Results for crystals that contain tin (band gaps)

I calculated the band gaps of 11 crystals that contain tin with PBE+U, using VASP, and the values are collected in the table below. Before these calculations I had relaxed the crystal structures with PBEsol. Keep in mind that the mean atomic mass is not a computed result. It is fixed by the composition.

| crystal | mean atomic mass (u) | band gap (eV) |
|---|---|---|
| Ti2GeSnO8 (Pmmm) | 34.59 | 1.7 |
| Na8Ti3SnO12 (C2) | 26.59 | 3.3 |
| CdSnH2O4 (Pm) | 37.14 | 1.2 |
| SnO2 (P4_2/nmc) | 50.24 | 1.0 |
| HfSn3O8 (Cm) | 55.22 | 2.0 |
| BaNaSnBiO6 (F-43m) | 58.40 | 0.0 |
| ZnSnO3 (R-3) | 46.42 | 1.9 |
| SrAl2SnO6 (P4/mmm) | 35.63 | 0.0 |
| HfSnS4 (P2_1/m) | 70.91 | 0.2 |
| NiSnBi2O6 (R3) | 69.14 | 2.6 |
| Cu6MoSnS8 (Pm) | 53.28 | 0.3 |

As far as I can tell, knowing the mean atomic mass of a crystal in this set tells you little about its band gap.